Listed below are 12 crystals of two elements, each with its maximum atomic spin moment, degree of spin polarisation near the Fermi level and density of states near the Fermi level, all calculated with r2SCAN as implemented in VASP. These calculations start from structures that had already been relaxed with PBEsol.

| crystal | max. spin moment of an atom (μB) | degree of spin polarisation (%) | DOS within 0.2 eV of the Fermi level (states/eV per atom) |
|---|---|---|---|
| CoRu2 (CdI2 type) | 1.85 | 21.42 | 1.190 |
| Fe2Ir7 (P-31m) | 3.05 | 6.59 | 1.001 |
| Fe3Ni (Cu3Au type) | 2.72 | 74.20 | 0.958 |
| GaFe3 (Fm-3m) | 2.52 | 62.78 | 0.921 |
| CoPd (Pmmn) | 2.08 | 73.29 | 0.901 |
| Mn2Ir7 (P-31m) | 3.40 | 23.11 | 0.780 |
| Co7W (P4/mmm) | 2.02 | 66.99 | 0.742 |
| GdNi5 (P6/mmm) | 6.74 | 46.77 | 0.742 |
| MnFe6 (C2/m) | 2.53 | 15.15 | 0.631 |
| Co5Cu (P-62m) | 1.79 | 57.31 | 0.627 |
| CoCu3 (P4/mmm) | 1.87 | 44.20 | 0.476 |
| MnN (rock salt) | 3.25 | 15.79 | 0.456 |

No clear relation between the density of states near the Fermi level and the degree of spin polarisation near the Fermi level is evident in this table. At the extremes of the table are CoRu2, whose density of states near the Fermi level of 1.190 states/eV per atom is the highest density of states near the Fermi level listed, and MnN, whose density of states near the Fermi level of 0.456 states/eV per atom is the lowest density of states near the Fermi level.